We calculated the outward shift of the neighbours and maximum shift of a host atom of 11 point defects in crystals that contain germanium with optB88-vdW, using CP2K 2026.2. The results are summarized in the table.

| crystal | crystal structure | defect | mean outward shift of neighbours (Å) | max. shift of a host atom (Å) |
|---|---|---|---|---|
| SiGe4 | C2/m | Ge-on-Si antisite, cell of 30 atoms | 0.1 | 0.05 |
| GeSn2Te2Se | P3m1 | Sn-on-Se antisite, cell of 24 atoms | 0.0 | 0.10 |
| Si3Ge4Sn | Pmm2 | Sn-on-Ge antisite (next to 2 Si and 2 Sn), cell of 32 atoms | 0.1 | 0.13 |
| GeBi2Te4 | R-3m | Bi-on-Te antisite (3-fold site), cell of 28 atoms | -0.1 | 0.14 |
| GeSb2Te4 | R-3m | Sb-on-Te antisite (next to 3 Ge and 3 Te), cell of 28 atoms | -0.1 | 0.17 |
| Ge3Bi2Te6 | R3m | Ge vacancy (site 2 of 3), cell of 32 atoms | 0.0 | 0.21 |
| GeSb2Te2Se2 | R3m | Te vacancy (next to 3 Sb), cell of 27 atoms | -0.2 | 0.37 |
| GeSnSe2 | Pmc2_1 | Ge vacancy, cell of 31 atoms | 0.0 | 0.38 |
| Ge3Sn3N8 | P-6 | N vacancy (next to 2 Ge and 1 Sn), cell of 27 atoms | -0.1 | 0.41 |
| Si3Ge7 | R3m | Si vacancy (site 3 of 3), cell of 29 atoms | -0.3 | 0.43 |
| SiGe11 | Cm | Ge vacancy (site 3 of 11), cell of 23 atoms | -0.2 | 0.47 |

In most cases, a crystal whose outward shift of the neighbours is larger has a smaller maximum shift of a host atom. The trend does not hold for the Ge vacancy in GeSnSe2 and the Bi-on-Te antisite in GeBi2Te4. Although the Ge vacancy in GeSnSe2 has a larger outward shift of the neighbours (0.0 Å versus -0.1 Å), its maximum shift of a host atom is larger, at 0.38 Å compared with 0.14 Å. The maximum shift of a host atom is largest for the Ge vacancy in SiGe11 and smallest for the Ge-on-Si antisite in SiGe4, with values of 0.47 Å and 0.05 Å.